For 11 crystals of space group C2, the density and volume per atom were calculated with PET-OMAD-S, using UPET, and are collected in the table below.

```
crystal      density (g/cm³)  volume per atom (Å³)
AlInHgTe2S2             5.50                28.560
Al2CdTe2Se2             4.82                28.501
ZnAlInTe2S2             4.65                26.844
Cd2As3P                 5.56                23.939
Si4Sn                   3.42                22.430
Si6Ge7Sn                4.27                22.081
HfSi2O6                 3.93                15.535
NaLiC2                  1.49                15.055
V2Pb3O8                 7.29                14.912
TaVP2                   8.53                14.300
ZrSi3Ge2N8              4.68                10.973
```

No crystal in the table has a density above that of TaVP2, which is 8.53 g/cm³, and none has one below that of NaLiC2, which is 1.49 g/cm³. Comparing the volume per atom with the density, no clear pattern appears in these data. Density follows from two numbers, the mean atomic mass and the volume per atom. Their ratio, in u per Å³, times 1.6605 gives g/cm³. The volume per atom of NaLiC2 (15.055 Å³) is close to that of V2Pb3O8 (14.912 Å³). Their density, however, differs clearly, at 1.49 g/cm³ against 7.29 g/cm³.